## Summary: mean nearest-neighbour distances of crystals of space group C2/m

I calculated the mean nearest-neighbour distances of 14 crystals of space group C2/m with PBE+D3(BJ), using VASP, and the values are collected below. The mean atomic mass requires no calculation beyond the formula itself.

```
crystal   mean nearest-neighbour distance (Å)  mean atomic mass (u)
Se                                     2.6663                    79
Sn2TeSe3                               2.7694                   100
Mg2SnBr6                               2.7094                    72
TiNbS4                                 2.4251                    45
GaSe                                   2.4803                    74
HfTe2                                  2.8693                   145
Sb2Te2Se                               2.8107                   116
Pt5Se8S2                               2.4810                   111
In4Te3S3                               2.6830                    94
HgSiO3                                 1.7686                    55
Sc5Cl8                                 2.5149                    39
Te                                     3.1292                   128
TaTe2                                  2.7390                   145
Hf3TaSe8                               2.6343                   112
```

Most crystals with a higher mean atomic mass also have a larger mean nearest-neighbour distance. Pt5Se8S2 and Mg2SnBr6 go against this. Pt5Se8S2 has the higher mean atomic mass of the two (111 u against 72 u), but its mean nearest-neighbour distance of 2.4810 Å is smaller than the 2.7094 Å of Mg2SnBr6. Of all entries, Te shows the largest mean nearest-neighbour distance, at 3.1292 Å, while the smallest mean nearest-neighbour distance belongs to HgSiO3, at 1.7686 Å.